Each row of the table corresponds to one of 12 films with (100) faces that contain palladium and gives its surface energy and maximum atomic spin moment. The values were calculated with PBEsol using GPAW 26.7.0.

```
crystal          crystal structure   film  surface energy (J/m²)  max. spin moment of an atom (μB)
Co6Pd(100)                    C2/m  7.8 Å                   3.00                             1.990
SrFePdGe2(100)               I-4m2  8.5 Å                   1.22                             2.050
FeNi2Pd(100)                I4/mmm  5.4 Å                   2.41                             3.046
CoPd(100)                     Pmmn  7.9 Å                   2.15                             2.050
Ni3Pd(100)                    Pmmn  8.3 Å                   1.99                             0.791
Co2Pd(100)                    Immm  5.2 Å                   2.34                             1.997
Fe2PdPt(100)                I4/mmm  3.8 Å                   2.24                             2.981
Co3Pd(100)                    Imm2  5.1 Å                   2.52                             1.946
CeGa2Pd2(100)               P4/nmm  8.4 Å                   1.32                             0.706
VPd3(100)                   I4/mmm  3.8 Å                   2.09                             1.161
FeNi2Pd2Pt(100)                 C2  4.3 Å                   1.80                             3.080
CoPdGe(100)                 P4/nmm  7.1 Å                   1.85                             1.025
```

Of all entries, Co6Pd(100) has the highest surface energy, at 3.00 J/m², while SrFePdGe2(100) has the lowest surface energy, at 1.22 J/m². In this table, the maximum atomic spin moment and the surface energy show no clear relation to each other. The 5 crystals that contain cobalt have a mean surface energy of 2.37 J/m², compared with 1.87 J/m² for the rest.